Crystals that contain arsenic: minimum direct gaps

For 14 crystals that contain arsenic, minimum direct gaps were calculated with mBJ using VASP. The results are given below. The crystal structures were relaxed with PBE beforehand. The column for mean atomic mass is computed from the formula alone.

```
crystal,structure,mean atomic mass (u),minimum direct gap (eV)
Ga6SbAs4P,R3,72.56,1.08
Ga3SbAs2,P3m1,80.13,0.18
RbCd2AsSe,I-4m2,92.84,0.50
AlInAsP,Pmm2,61.92,1.70
Zn2As2O7,C2/m,35.69,4.16
Cs3As5O9,P31m,53.96,4.44
LiZr2AsO6,P4/mmm,36.03,1.86
AlGaInAs3,Cm,72.72,1.00
Al2BiAs,R3m,84.47,0.19
AlIn2AsN4,I-42m,48.45,1.26
Ga4SbAs2P,P-42m,72.68,0.83
GaBAs2,P-4m2,57.59,1.20
Mg2ZnAsP,P3m1,43.98,1.74
In4SbAsP2,Cm,89.74,0.30
```

The largest minimum direct gap in the table belongs to Cs3As5O9 (4.44 eV), the smallest to Ga3SbAs2 (0.18 eV). The data show a tendency for minimum direct gap to decrease as mean atomic mass increases: entries with a higher mean atomic mass mostly have a smaller minimum direct gap. Compared with Ga3SbAs2, RbCd2AsSe has a higher mean atomic mass (92.84 u against 80.13 u) but a larger minimum direct gap (0.50 eV against 0.18 eV), contrary to the tendency. Similar mean atomic mass does not imply similar minimum direct gap: Zn2As2O7 (35.69 u, 4.16 eV) and LiZr2AsO6 (36.03 u, 1.86 eV) are an example. Of the crystals listed, 3 contain oxygen. Their mean minimum direct gap is 3.49 eV, against 0.91 eV for the others.